## Formation energy and mean nearest-neighbour distance across crystals that contain gallium

The table below lists the formation energy and mean nearest-neighbour distance of 14 crystals that contain gallium, calculated with PET-OMat-S in UPET.

```
crystal	structure	formation energy (eV/atom)	mean nearest-neighbour distance (Å)
Y2AlGaN4	Cm	-1.079	2.0059
Y2Ga3InN6	P31m	-0.638	2.0341
AlGaSe3	Imma	-0.485	2.4677
Ga3InS6	R3	-0.478	2.4314
Al2Ga3As3P2	R3m	-0.437	2.4295
Ga5BP6	Cm	-0.342	2.2100
AlGa3SbAsP2	Pmm2	-0.329	2.4542
Ga3PN2	Imm2	-0.329	2.0415
BaLi2Ga2	I4/mmm	-0.286	2.7957
GaInAsP	Cm	-0.281	2.4737
Ga6In6SbAs2P9	Pm	-0.266	2.4688
Ga8Sb7P	P3m1	-0.153	2.5948
AlGa2P3	P-3m1	-0.114	2.5562
Ga3Pb	Cu3Au type	0.104	3.1876
```

Crystals with a larger mean nearest-neighbour distance tend to have a higher formation energy as well, though the trend is not strict. Compare AlGaSe3 with Ga3PN2. The former has the larger mean nearest-neighbour distance, 2.4677 Å against 2.0415 Å, but its formation energy is lower, -0.485 eV/atom against -0.329 eV/atom. No crystal here exceeds Ga3Pb in formation energy, and none falls below Y2AlGaN4, whose value of -1.079 eV/atom compares with 0.104 eV/atom for Ga3Pb.